Crystals of two elements: formation energy, band gap, mean nearest-neighbour distance and density

All values in the table below are results of calculations with r2SCAN+D3(BJ) in VASP 6.6.1. They give the formation energy, band gap, mean nearest-neighbour distance and density of 12 crystals of two elements.

```
crystal            formation energy (eV/atom)  band gap (eV)  mean nearest-neighbour distance (Å)  density (g/cm³)
WSe3 (ReO3 type)                         0.25          0.000                                2.449             5.95
CuSe (wurtzite)                         -0.14          0.000                                2.334             6.00
Sb8Se9 (R-3m)                           -0.24          0.000                                2.836             5.97
MoO2 (P-3m1)                            -1.71          0.000                                2.036             6.15
GeC (WC type)                            1.62          0.000                                2.226             6.42
CuSe (P4/nmm)                           -0.11          0.000                                2.407             6.36
TaSe2 (P6_3/mmc)                        -0.92          0.000                                2.593             8.42
MoN (rock salt)                         -0.17          0.000                                2.157             9.09
CuO2 (Cmcm)                             -0.11          0.000                                1.944             5.83
CuS (zinc blende)                       -0.31          0.000                                2.222             4.70
AsS (C2/c)                              -0.20          1.875                                2.233             3.56
BeS (wurtzite)                          -1.26          4.052                                2.098             2.39
```

No systematic dependence of the density on the mean nearest-neighbour distance can be discerned among the crystals listed. With respect to the mean nearest-neighbour distance, the extremes are Sb8Se9 at 2.836 Å and CuO2 at 1.944 Å. With almost equal mean nearest-neighbour distance, at 2.226 Å for GeC and 2.233 Å for AsS, the two crystals differ distinctly in density, at 6.42 g/cm³ and 3.56 g/cm³ respectively.